Computed maximum gap near the Fermi level, change in volume per atom and substitution energy of selected bromine-doped crystals

For 13 bromine-doped crystals, maximum gap near the Fermi level, change in volume per atom and substitution energy were computed at the PBEsol level using the unnamed code and are summarized in the table.

| crystal | crystal structure | defect | max. gap near the Fermi level (eV) | change in volume (%) | substitution energy (eV) |
|---|---|---|---|---|---|
| AlN | wurtzite | Br-doped, cell of 72 atoms | 3.7 | 2.804 | 8.560 |
| LaAlO3 | R-3c | Br-doped, cell of 40 atoms | 2.7 | 4.678 | 8.463 |
| CdAg2SnSe2S2 | Fmm2 | Br-doped, cell of 32 atoms | 0.3 | 2.180 | 0.180 |
| GaP | zinc blende | Br-doped, cell of 32 atoms | 1.0 | 2.154 | 2.170 |
| Zn2SeS | Pmn2_1 | Br-doped, cell of 32 atoms | 1.4 | 3.364 | 1.859 |
| ZnS | P6_3mc | Br-doped, cell of 32 atoms | 2.0 | 2.796 | 2.059 |
| Cd4Te3S | Pmm2 | Br-doped, cell of 32 atoms | 0.5 | 2.508 | 0.504 |
| Ag5PS4Cl2 | Amm2 | Br-doped, cell of 36 atoms | 0.5 | 1.719 | 0.766 |
| Ga2Ag2TeS3 | C2 | Br-doped, cell of 32 atoms | 0.6 | 2.519 | 1.078 |
| NaCrS2 | R-3m | Br-doped, cell of 28 atoms | 0.8 | 2.182 | 0.817 |
| Ag2GeS3 | Cmc2_1 | Br-doped, cell of 48 atoms | 0.2 | 1.444 | 0.283 |
| BeO | P4_2/mnm | Br-doped, cell of 64 atoms | 6.4 | 4.577 | 10.927 |
| AlCuSe2 | I-42d | Br-doped, cell of 32 atoms | 0.6 | 1.518 | 1.588 |

Crystals with a larger maximum gap near the Fermi level tend to have a higher substitution energy. For Br-doped NaCrS2 and Br-doped AlCuSe2 the trend does not hold: Br-doped NaCrS2 has the larger maximum gap near the Fermi level (0.8 eV, 0.6 eV for Br-doped AlCuSe2), and its substitution energy of 0.817 eV is lower than the 1.588 eV of Br-doped AlCuSe2.

The substitution energy averages 0.943 eV over the 8 entries that contain sulfur and 6.342 eV over all other entries. The substitution energy of Br-doped BeO, 10.927 eV, is the maximum of the set. The minimum, 0.180 eV, belongs to Br-doped CdAg2SnSe2S2. Only neutral defects are considered. Atoms added or removed are taken from or returned to the pure elements.